The table lists formation energy and volume per atom for 11 crystals of three elements. All values were calculated with SevenNet-l3i5+D3(BJ) in SevenNet 0.13.0.

```
crystal   structure  formation energy (eV/atom)  volume per atom (Å³)
Mg3ZnO4      P4/mmm                       -2.47                 9.485
MgZnO2         R-3m                       -2.10                 9.643
ZrSn3O8          P2                       -2.14                12.328
PbTiO3         Amm2                       -2.37                12.625
SrCd3O4        R-3m                       -1.52                14.127
SiGeO4         F222                       -2.19                15.074
BaPb3O4          Pm                       -1.54                19.760
ScAsO4          I-4                       -2.13                22.430
Ga2SeS        P-6m2                       -0.63                22.853
Al4GaAs5        I-4                       -0.42                22.874
MgZn3Te4         Cm                       -0.49                29.592
```

Volume per atom and formation energy tend to rise together. A larger volume per atom usually comes with a higher formation energy. Against the trend, SiGeO4 has a larger volume per atom than MgZnO2, 15.074 Å³ against 9.643 Å³, and a formation energy that is lower, -2.19 eV/atom against -2.10 eV/atom. Of all entries, MgZn3Te4 shows the largest volume per atom (29.592 Å³) and Mg3ZnO4 the smallest (9.485 Å³).